## Defect formation energy and density of states near the Fermi level of point defects in crystals that contain silicon

The table lists defect formation energy and density of states near the Fermi level for 13 point defects in crystals that contain silicon, all calculated with PBEsol in VASP.

```
crystal	crystal structure	defect	defect formation energy (eV)	DOS within 0.4 eV of the Fermi level (states/eV per atom)
WMoSi4	P2_1/m	Si vacancy (next to 3 Mo, 5 Si and 2 W), cell of 23 atoms	3.21	0.4
CoNiSi4	P4/mmm	Si-on-Ni antisite, cell of 24 atoms	3.10	0.2
MnSi	P2_13	Si-on-Mn antisite, cell of 32 atoms	2.74	0.7
SiC	Imm2	Si-on-C antisite (site 1 of 3), cell of 30 atoms	2.63	0.2
CaSi2	CdI2 type	C interstitial, cell of 28 atoms	1.88	0.2
ZrCuSi2	P4/nmm	Cu vacancy, cell of 31 atoms	1.55	0.4
Ti3NbSi4	Pmmm	Si-on-Ti antisite (site 1 of 3), cell of 32 atoms	1.31	0.6
PdPtSi2	P2_1/m	Pd-on-Si antisite (site 2 of 2), −3% biaxial strain in the (010) plane, cell of 32 atoms	1.16	0.3
NbWMoSi6	Fmm2	O interstitial, cell of 28 atoms	0.20	0.2
CoAgSi4	R-3m	Co-on-Si antisite (10-fold site), cell of 24 atoms	-0.17	0.4
WSiC2	P3m1	Si-on-W antisite (site 2 of 2), −0.5% biaxial strain in the (0001) plane, cell of 32 atoms	-0.50	0.3
HfTiSi4	C2/m	O interstitial, cell of 37 atoms	-1.10	0.3
SnGeSiC	P3m1	Sn vacancy (site 2 of 3), cell of 35 atoms	-1.26	0.1
```

No clear link between the defect formation energy and the density of states near the Fermi level can be seen here. At the top of the range, the Si vacancy in WMoSi4 reaches a defect formation energy of 3.21 eV. At the bottom stands the Sn vacancy in SnGeSiC with −1.26 eV.